For 9 crystals of space group R-3m that contain nitrogen, the minimum direct gap and lattice parameter c given below were calculated with HSE06 using VASP.

| crystal | minimum direct gap (eV) | c (Å) |
|---|---|---|
| SrZrN2 | 1.7 | 17.72 |
| SrHfN2 | 1.8 | 17.67 |
| CaHfN2 | 2.3 | 16.74 |
| GaInN2 | 1.9 | 15.42 |
| MgHfN2 | 3.5 | 15.29 |
| ZnGeN2 | 2.5 | 15.09 |
| SrCN2 | 5.4 | 15.09 |
| ScGaN2 | 4.2 | 14.85 |
| CdCN2 | 3.7 | 14.53 |

Crystals with a larger minimum direct gap generally have a smaller lattice parameter c. SrCN2 has a larger minimum direct gap than CdCN2 (5.4 eV against 3.7 eV), yet its lattice parameter c is larger, at 15.09 Å against 14.53 Å.

Among the crystals listed, SrZrN2 has the largest lattice parameter c, at 17.72 Å, and CdCN2 the smallest lattice parameter c, at 14.53 Å. Along the series MgHfN2 15.29 Å, CaHfN2 16.74 Å, SrHfN2 17.67 Å, in which a single element descends one group, each step gives a higher value of the lattice parameter c. A mean lattice parameter c of 16.83 Å applies to the 3 crystals that contain strontium, while the rest average 15.32 Å.